VASP 6.6.1 calculations at the PBE+D3(BJ) level were carried out for 11 germanium-doped crystals, and the resulting distance to the site's neighbours and maximum gap near the Fermi level are tabulated below.

```
crystal,crystal structure,defect,mean distance to neighbours (Å),max. gap near the Fermi level (eV)
Sb2Te2Se,R3m,"Ge-doped, cell of 35 atoms",2.91,0.28
Bi2TeSe2,R-3m,"Ge-doped, cell of 35 atoms",2.90,0.53
Sb2Se3,Pnma,"Ge-doped, cell of 40 atoms",2.85,0.70
Bi2Sb2Te3S3,R3m,"Ge-doped, cell of 30 atoms",2.83,0.47
Al3Tl3TeSe5,Cm,"Ge-doped, cell of 36 atoms",2.71,0.39
BiSCl,Pnma,"Ge-doped, cell of 24 atoms",2.68,1.13
Al4TeSeS2,P3m1,"Ge-doped, cell of 32 atoms",2.60,0.41
GaS,P6_3/mmc,"Ge-doped, −2.25% biaxial strain in the (0001) plane, cell of 32 atoms",2.42,0.93
AlAsSe2S2,P-4,"Ge-doped, cell of 24 atoms",2.32,1.08
AlBPN,P-6m2,"Ge-doped, cell of 36 atoms",1.83,0.78
SbPO4,P2_1/m,"Ge-doped, cell of 24 atoms",1.77,3.45
```

Crystals with a larger maximum gap near the Fermi level tend to have a smaller distance to the site's neighbours. An exception is formed by Ge-doped Bi2TeSe2 and Ge-doped Al3Tl3TeSe5: the maximum gap near the Fermi level of Ge-doped Bi2TeSe2 (0.53 eV) is larger than that of Ge-doped Al3Tl3TeSe5 (0.39 eV), yet its distance to the site's neighbours (2.90 Å) is larger than that of Ge-doped Al3Tl3TeSe5 (2.71 Å). A further exception is given by Ge-doped Sb2Se3 and Ge-doped Al4TeSeS2. The maximum gap near the Fermi level of Ge-doped Sb2Se3 (0.70 eV) is larger than that of Ge-doped Al4TeSeS2 (0.41 eV), yet the distance to the site's neighbours of Ge-doped Sb2Se3 (2.85 Å) is larger than that of Ge-doped Al4TeSeS2 (2.60 Å).